**Results: work function and density of states near the Fermi level of films that contain niobium**

This section reports the work function and density of states near the Fermi level of 7 films that contain niobium. The values were calculated with SIESTA, using revPBE. The crystal structures used here had previously been relaxed with PBE.

```
crystal	crystal structure	film	work function (eV)	DOS within 0.2 eV of the Fermi level (states/eV per atom)
TiNbO4(100)	I-4m2	3.9 Å	3.609	0.45
TaNbWSi6(001)	–	13 Å, Nb at the surface	3.732	0.53
Nb2C(10-10)	CdI2 type	21.7 Å	2.567	0.56
NbN(11-20)	WC type	8.9 Å	3.520	0.56
Nb2V2CN3(010)	Cm	4.6 Å	3.516	0.61
TaNbMo3(11-20)	R3m	9.1 Å	4.001	0.75
TiNbAl4(010)	Amm2	3.9 Å	3.700	0.95
```

Of the crystals listed, TaNbMo3(11-20) has the largest work function, 4.001 eV, and Nb2C(10-10) has the smallest work function, 2.567 eV. No clear relation between work function and density of states near the Fermi level is apparent in this table. The work function hardly distinguishes TaNbWSi6(001) from TiNbAl4(010), at 3.732 eV and 3.700 eV, whereas their densities of states near the Fermi level differ markedly, 0.53 states/eV per atom against 0.95 states/eV per atom.